This table contains 19 films that contain cobalt. Their mean nearest-neighbour distance and surface energy were computed with PET-OMat-S in UPET 0.3.1.

| crystal | crystal structure | film | mean nearest-neighbour distance (Å) | surface energy (J/m²) |
|---|---|---|---|---|
| Co3B(001) | Pnma | 8.7 Å | 1.987 | 2.67 |
| CoNi(11-20) | WC type | 8.6 Å | 2.402 | 2.51 |
| HfCo2WSi2(010) | Pmc2_1 | 7.1 Å | 2.391 | 2.48 |
| CoWP(010) | Pnma | 7.5 Å | 2.286 | 2.36 |
| FeCoNi(11-20) | P3m1 | 4.9 Å | 2.382 | 2.36 |
| FeCo(010) | Imma | 7.9 Å | 2.415 | 2.35 |
| MnCo3(110) | P4/mmm | 3.9 Å | 2.364 | 2.26 |
| CoPt(11-20) | R-3m | 4.1 Å | 2.530 | 2.09 |
| Co2Pd(11-20) | CdI2 type | 3.9 Å | 2.403 | 1.93 |
| MnFe2CoNi2(001) | P2/m | 12.2 Å | 2.444 | 1.90 |
| Al4Co2NiPt(110) | P4/mmm | 8.0 Å | 2.469 | 1.72 |
| AlCo(10-10) | R-3m | 3.9 Å | 2.355 | 1.69 |
| ZrCo2Sn(110) | Heusler | 6.6 Å | 2.611 | 1.53 |
| Co2NiSiGe(11-20) | P-6m2 | 3.8 Å | 2.314 | 1.50 |
| CoNi2Si6(10-10) | P-3m1 | 9.8 Å | 2.294 | 1.48 |
| Al3Co(11-20) | R-3m | 7.0 Å | 2.490 | 1.35 |
| CoAg(11-20) | R-3m | 5.4 Å | 2.459 | 1.09 |
| CoIrSi4(101) | P4/mmm | 6.4 Å | 2.318 | 1.07 |
| CoPtSiGe(100) | P2_1 | 14.3 Å | 2.371 | 0.65 |

The mean nearest-neighbour distance shows no clear dependence on the surface energy among these crystals. With 2.67 J/m², the surface energy of Co3B(001) is the highest in the table. That of CoPtSiGe(100), 0.65 J/m², is the lowest.